**Minimum direct gap and mean nearest-neighbour distance of crystals of space group Cm that contain sulfur**

Below are the minimum direct gap and mean nearest-neighbour distance of 18 crystals of space group Cm that contain sulfur. They come from r2SCAN+rVV10 calculations in VASP. These calculations do not show whether all of these crystals can be made. Some exist only on paper.

```json
[
  {"crystal": "MoSn2Se3S3", "minimum direct gap (eV)": 0.2, "mean nearest-neighbour distance (Å)": 2.52},
  {"crystal": "GeSnS2", "minimum direct gap (eV)": 0.3, "mean nearest-neighbour distance (Å)": 2.56},
  {"crystal": "HfTiSe2S2", "minimum direct gap (eV)": 0.4, "mean nearest-neighbour distance (Å)": 2.50},
  {"crystal": "TiSn2Se3S3", "minimum direct gap (eV)": 0.7, "mean nearest-neighbour distance (Å)": 2.55},
  {"crystal": "As4Te3S3", "minimum direct gap (eV)": 0.7, "mean nearest-neighbour distance (Å)": 2.50},
  {"crystal": "Cd4Te3S", "minimum direct gap (eV)": 0.8, "mean nearest-neighbour distance (Å)": 2.69},
  {"crystal": "TiSn2Se2S4", "minimum direct gap (eV)": 0.8, "mean nearest-neighbour distance (Å)": 2.52},
  {"crystal": "In2SeS", "minimum direct gap (eV)": 1.0, "mean nearest-neighbour distance (Å)": 2.57},
  {"crystal": "Sn8TeS7", "minimum direct gap (eV)": 1.1, "mean nearest-neighbour distance (Å)": 2.65},
  {"crystal": "Zn4Te3S", "minimum direct gap (eV)": 1.1, "mean nearest-neighbour distance (Å)": 2.49},
  {"crystal": "W3Te5S", "minimum direct gap (eV)": 1.1, "mean nearest-neighbour distance (Å)": 2.58},
  {"crystal": "Sn2Se3S", "minimum direct gap (eV)": 1.3, "mean nearest-neighbour distance (Å)": 2.65},
  {"crystal": "Mo4Se7S", "minimum direct gap (eV)": 1.3, "mean nearest-neighbour distance (Å)": 2.50},
  {"crystal": "W4Se7S", "minimum direct gap (eV)": 1.4, "mean nearest-neighbour distance (Å)": 2.50},
  {"crystal": "PtSn2Se3S3", "minimum direct gap (eV)": 1.4, "mean nearest-neighbour distance (Å)": 2.52},
  {"crystal": "WMoSe2S2", "minimum direct gap (eV)": 1.5, "mean nearest-neighbour distance (Å)": 2.45},
  {"crystal": "W2Se3S", "minimum direct gap (eV)": 1.6, "mean nearest-neighbour distance (Å)": 2.47},
  {"crystal": "Mg4Te3S", "minimum direct gap (eV)": 2.4, "mean nearest-neighbour distance (Å)": 2.62}
]
```

The largest minimum direct gap in the table belongs to Mg4Te3S (2.4 eV). The smallest minimum direct gap belongs to MoSn2Se3S3 (0.2 eV). We find no clear link between minimum direct gap and mean nearest-neighbour distance in these crystals. For the 3 crystals that contain titanium, the minimum direct gap averages 0.6 eV. The remaining crystals average 1.1 eV.